## Calculated density, lattice parameter a and formation energy of crystals of space group P-3m1 that contain nitrogen

We calculated the density, lattice parameter a and formation energy of 14 crystals of space group P-3m1 that contain nitrogen with WC as implemented in SIESTA, and the table that follows reports the values obtained.

| crystal | density (g/cm³) | a (Å) | formation energy (eV/atom) |
|---|---|---|---|
| YSc2N3 | 4.984 | 3.26 | −2.218 |
| Hf2TiN3 | 11.450 | 3.14 | −2.162 |
| LuYN2 | 8.818 | 3.39 | −2.142 |
| Ti6CN5 | 5.386 | 2.99 | −2.017 |
| Zr6CN5 | 7.210 | 3.25 | −2.010 |
| Hf6CN5 | 13.756 | 3.20 | −2.006 |
| ZrHf3Nb2N6 | 11.017 | 3.17 | −1.933 |
| Zr2NbN3 | 7.644 | 3.20 | −1.907 |
| Ti2MoN3 | 6.758 | 2.97 | −1.662 |
| Hf2MoN3 | 12.476 | 3.17 | −1.616 |
| Zr2MoN3 | 7.876 | 3.20 | −1.593 |
| Hf3Nb2SiN6 | 10.780 | 3.08 | −1.513 |
| WMoN2 | 12.826 | 2.84 | −0.728 |
| YIn2N3 | 7.482 | 3.39 | −0.713 |

In Ti2MoN3 2.97 Å, Zr2MoN3 3.20 Å, Hf2MoN3 3.17 Å, where only one element changes from one member of its group to the next, the lattice parameter a does not vary monotonically. The values of lattice parameter a give no useful indication of the formation energy within this set of crystals. The 3 crystals that contain yttrium have a mean lattice parameter a of 3.35 Å, while the remaining crystals average 3.11 Å.